Crystals that contain cadmium, band gap, effective hole mass and volume per atom from calculation

This table gives band gap, effective hole mass and volume per atom for 8 crystals that contain cadmium, all values calculated with PBE in VASP 6.6.1.

| crystal | structure | band gap (eV) | hole mass (mₑ) | volume per atom (Å³) |
|---|---|---|---|---|
| Mg5Cd2O7 | I4/mmm | 1.2 | 0.69 | 11.048 |
| HfTiCd2O6 | I4/m | 1.4 | 2.49 | 12.227 |
| CaCdSn2O6 | R3 | 1.8 | 2.42 | 13.762 |
| Ba3Ta2CdO9 | P-3m1 | 3.5 | 1.37 | 15.041 |
| Zn2Cd4Se3S3 | P3m1 | 0.6 | 0.31 | 25.861 |
| Mg3Zn2CdSe6 | P3m1 | 1.2 | 0.45 | 26.261 |
| BaCdSbF | P4/nmm | 0.3 | 0.32 | 26.612 |
| ZnCd3Se4 | P3m1 | 0.6 | 0.18 | 28.260 |

Ba3Ta2CdO9 has the largest band gap in the table, at 3.5 eV, and BaCdSbF the smallest, at 0.3 eV. Band gap and effective hole mass tend to rise together, a larger band gap mostly going with a larger effective hole mass. Although the band gap of Ba3Ta2CdO9 is larger than that of HfTiCd2O6 (3.5 eV against 1.4 eV), its effective hole mass is smaller (1.37 mₑ against 2.49 mₑ).

PBE usually gives band gaps smaller than those measured. Such calculations leave open whether every one of these crystals can be made, and some are known only on paper.